This table holds calculated defect formation energy and density of states near the Fermi level of 10 point defects in crystals that contain selenium. Method: PBEsol, program: SIESTA.

| crystal | crystal structure | defect | defect formation energy (eV) | DOS within 0.4 eV of the Fermi level (states/eV per atom) |
|---|---|---|---|---|
| Zr2As3Se | P4mm | Zr vacancy (next to 8 As and 1 Se), cell of 23 atoms | 4.4 | 0.325 |
| TiWBSe | P-6m2 | Ti vacancy, cell of 31 atoms | 4.3 | 0.364 |
| CuRh2Se4 | spinel | Se interstitial, cell of 29 atoms | 2.2 | 0.420 |
| KNi2Se2 | I4/mmm | K vacancy, cell of 24 atoms | 2.2 | 1.111 |
| CuSe2 | Pnnm | Cu-on-Se antisite, cell of 24 atoms | 1.3 | 0.480 |
| PtTeSe | P3m1 | Se-on-Pt antisite, cell of 27 atoms | 1.2 | 0.336 |
| Pd2TeSe3 | Pc | Pd vacancy (next to 4 Se and 2 Te), cell of 23 atoms | 0.7 | 0.563 |
| FeCuSe2 | P-42m | Cu-on-Fe antisite, cell of 32 atoms | 0.6 | 0.411 |
| TiSn3Se4S4 | C2/m | Sn-on-Se antisite, cell of 24 atoms | 0.1 | 0.283 |
| Ti3Se4 | P6_3/m | Ti vacancy, cell of 27 atoms | -0.3 | 0.616 |

No clear trend links the defect formation energy to the density of states near the Fermi level in these crystals. The K vacancy in KNi2Se2 has the highest density of states near the Fermi level in the table, 1.111 states/eV per atom, and the Sn-on-Se antisite in TiSn3Se4S4 the lowest, 0.283 states/eV per atom. Defect energies are for neutral defects, with atoms exchanged with the pure elements.